**Effective electron mass, lattice parameter a and effective hole mass for a set of crystals of space group P3m1 that contain tellurium**

This table gives calculated values of effective electron mass, lattice parameter a and effective hole mass for 9 crystals of space group P3m1 that contain tellurium. The calculations were done with PBE in SIESTA.

| crystal | electron mass (mₑ) | a (Å) | hole mass (mₑ) |
|---|---|---|---|
| MgZn5Hg2Te8 | 0.05 | 4.51 | 0.217 |
| MgHgTe2 | 0.05 | 4.67 | 0.153 |
| Zn3HgTe4 | 0.06 | 4.43 | 0.195 |
| Zn2TeSe | 0.10 | 4.22 | 0.236 |
| Zn2TeS | 0.13 | 4.10 | 0.256 |
| Zn4TeSeS2 | 0.13 | 4.03 | 0.293 |
| Mg6TeSeS4 | 0.24 | 4.18 | 0.476 |
| ZnPbTeSe | 0.37 | 4.22 | 0.367 |
| ZnSnTeSe | 0.40 | 4.15 | 0.314 |

There is a tendency here: the larger the lattice parameter a, the smaller the effective electron mass. It does not hold for every pair. Not every pair follows this. The effective electron mass of ZnPbTeSe (0.37 mₑ) is larger than that of Zn2TeS (0.13 mₑ), even though ZnPbTeSe has a larger lattice parameter a, 4.22 Å against 4.10 Å. Of the crystals in the table, MgHgTe2 has the largest lattice parameter a, at 4.67 Å, and Zn4TeSeS2 has the smallest, at 4.03 Å.